We report calculated volumes per atom for 14 crystals that contain lead. Calculations used SevenNet-l3i5 in SevenNet. The mean atomic masses listed are formula-based values, not calculation results.

| crystal | structure | mean atomic mass (u) | volume per atom (Å³) |
|---|---|---|---|
| CaPb3 | Cu3Au type | 165.4 | 30.84 |
| AlPb3 | P-6m2 | 162.1 | 29.08 |
| Sn4PbTe5 | I4/mmm | 132.0 | 33.47 |
| Pb2SeS | P4/nmm | 131.4 | 28.61 |
| SiPb | wurtzite | 117.6 | 32.05 |
| SnPb4SeS4 | R3m | 115.5 | 27.25 |
| Li2InPb | Heusler | 84.0 | 21.22 |
| HfSnPb2O6 | P4/mmm | 80.8 | 14.19 |
| Zr2HfPb3O9 | Cmmm | 75.1 | 14.76 |
| HfTiPb2O6 | P4/mmm | 73.7 | 13.42 |
| TiNbPb2O6 | R3m | 65.1 | 13.29 |
| ZrTiPb2O6 | R3m | 64.9 | 14.00 |
| Sn3PbO8 | Immm | 57.6 | 13.12 |
| ZrTi2PbO6 | R32 | 49.0 | 12.12 |

A higher mean atomic mass is mostly accompanied by a larger volume per atom. CaPb3 deviates from this trend: its mean atomic mass (165.4 u) exceeds that of Sn4PbTe5 (132.0 u), yet its volume per atom (30.84 Å³) is smaller than that of Sn4PbTe5 (33.47 Å³). Sn4PbTe5 has the largest volume per atom in the table (33.47 Å³), and ZrTi2PbO6 has the smallest volume per atom (12.12 Å³). Whether each of these crystals can be made is not addressed by calculations of this kind, and some exist only in computation.